Calculated maximum atomic spin moment and maximum gap near the Fermi level for point defects in crystals that contain selenium

Here we have 11 point defects in crystals that contain selenium, and the table gives their maximum atomic spin moment and maximum gap near the Fermi level as we calculate them with r2SCAN+rVV10 in the unnamed plane-wave code.

```
crystal     crystal structure                                   defect  max. spin moment of an atom (μB)  max. gap near the Fermi level (eV)
MnGa2Se4                  I-4               Al-doped, cell of 35 atoms                               4.3                               1.548
Bi2SeO2                I4/mmm               Fe-doped, cell of 25 atoms                               3.8                               0.475
GaSe                 P6_3/mmc               Fe-doped, cell of 32 atoms                               3.7                               0.441
GaTlSeS                 P-6m2               Fe-doped, cell of 32 atoms                               3.5                               0.296
HfSe2               CdI2 type               Mn-doped, cell of 27 atoms                               3.4                               0.227
GeSe                     Pnma                                 6.25% Nb                               1.8                               0.357
MgSe                      R3m  far pair of P dopants, cell of 24 atoms                               0.5                               2.665
InSe                      R3m               Pt-doped, cell of 28 atoms                               0.4                               0.279
WMo2Te4Se2              P-6m2               As-doped, cell of 36 atoms                               0.2                               0.373
GaIn3Se4                 P3m1             Ga vacancy, cell of 31 atoms                               0.1                               0.295
CdPbSeS                   R3m             Pb vacancy, cell of 27 atoms                               0.0                               1.666
```

The maximum atomic spin moment runs from 0.0 μB for the Pb vacancy in CdPbSeS up to 4.3 μB for Al-doped MnGa2Se4. Knowing the maximum atomic spin moment of a crystal here tells us little about its maximum gap near the Fermi level.